# Crystals of space group P2_1 compared by Young's modulus and lattice parameter b

Below are Young's modulus and lattice parameter b of 14 crystals of space group P2_1. None of the values is measured. They were computed in MACE 0.3.16 with MACE-MPA-0+D3(BJ). Mean atomic mass is derived from the formula. It is not an output of the calculations.

\begin{tabular}{lrrr}
\hline
crystal & Young's modulus (GPa) & b (Å) & mean atomic mass (u) \\
\hline
SiGeSn2O8 & 301 & 4.56 & 39 \\
YTaO4 & 204 & 5.20 & 56 \\
YNbO4 & 174 & 5.23 & 41 \\
CaLiGeHO4 & 118 & 6.71 & 23 \\
CaLiSnHO4 & 98 & 6.83 & 29 \\
Hf2AsBrO2 & 115 & 5.71 & 91 \\
NiRuSi2 & 255 & 4.59 & 54 \\
CoIrSi2 & 329 & 4.56 & 77 \\
Cd3S3O10 & 44 & 5.24 & 37 \\
SiGeN2O & 164 & 4.99 & 29 \\
Cd3Te3O10 & 60 & 5.48 & 55 \\
Hf2AsClO2 & 121 & 5.62 & 83 \\
YAlGaN3 & 178 & 5.21 & 38 \\
CaLiSiHO4 & 128 & 6.63 & 18 \\
\hline
\end{tabular}

CoIrSi2 has the highest Young's modulus in the table: 329 GPa. Cd3S3O10 has the lowest: 44 GPa. The trend is negative. A larger lattice parameter b usually comes with a lower Young's modulus. Compare CaLiGeHO4 with Cd3S3O10. The lattice parameter b of CaLiGeHO4 is larger, at 6.71 Å against 5.24 Å. The Young's modulus of CaLiGeHO4 is higher, at 118 GPa against 44 GPa. This breaks the trend. Of the crystals listed, 11 contain oxygen. On average, their Young's modulus is 139 GPa. For the others it is 254 GPa.